Calculations with VASP 6.6.1 at the PBE level supply the maximum atomic spin moment and formation energy of the 11 crystals that contain vanadium assembled in the table.

\begin{tabular}{lrrr}
\hline
crystal & structure & max. spin moment of an atom (μB) & formation energy (eV/atom) \\
\hline
HfVN2 & Ama2 & 0.53 & -1.300 \\
V5SiB2 & I4/mcm & 0.00 & -0.694 \\
V3Mn3Ga2N2 & P-4m2 & 2.16 & -0.482 \\
Sc5V2C7 & Cmmm & 0.04 & -0.465 \\
CaVSi2 & Pnma & 0.00 & -0.389 \\
Hf2NbVGa12 & P4mm & 1.24 & -0.256 \\
V3Ni2WC & Fd-3m & 0.00 & -0.227 \\
NbV6Fe6C8 & P6/m & 0.17 & 0.015 \\
LuV10Mn2 & Cmcm & 0.00 & 0.032 \\
V4Ni8CuB2 & I-42m & 0.91 & 0.048 \\
Cs4V2Ga7 & R-3m & 2.57 & 0.248 \\
\hline
\end{tabular}

Within this table, the formation energy and the maximum atomic spin moment show no clear relation to each other. The formation energy spans the range from −1.300 eV/atom for HfVN2 to 0.248 eV/atom for Cs4V2Ga7.